## Results for crystals of space group Amm2 that contain phosphorus: estimated Vickers hardness, longitudinal speed of sound and band gap

We look at 6 crystals of space group Amm2 that contain phosphorus in this table. The estimated Vickers hardness, longitudinal speed of sound and band gap were calculated with PBEsol, using VASP 6.6.1.

| crystal | estimated Vickers hardness (GPa) | longitudinal speed of sound (km/s) | band gap (eV) |
|---|---|---|---|
| Ga2In2Sb3P | 4 | 3.9 | 0.00 |
| GaIn3Sb2P2 | 4 | 4.1 | 0.00 |
| Al4Sb3P | 5 | 5.1 | 0.31 |
| Ga4AsP3 | 8 | 5.8 | 1.25 |
| Al4P3N | 7 | 8.0 | 0.00 |
| B4SbP3 | 20 | 8.8 | 0.32 |

Compare the band gap with the estimated Vickers hardness. On the whole, a larger band gap comes with a higher estimated Vickers hardness. The tendency does not always hold. For Al4Sb3P the band gap is 0.31 eV, for Al4P3N it is 0.00 eV. The estimated Vickers hardness of Al4Sb3P is 5 GPa, which is lower than the 7 GPa of Al4P3N.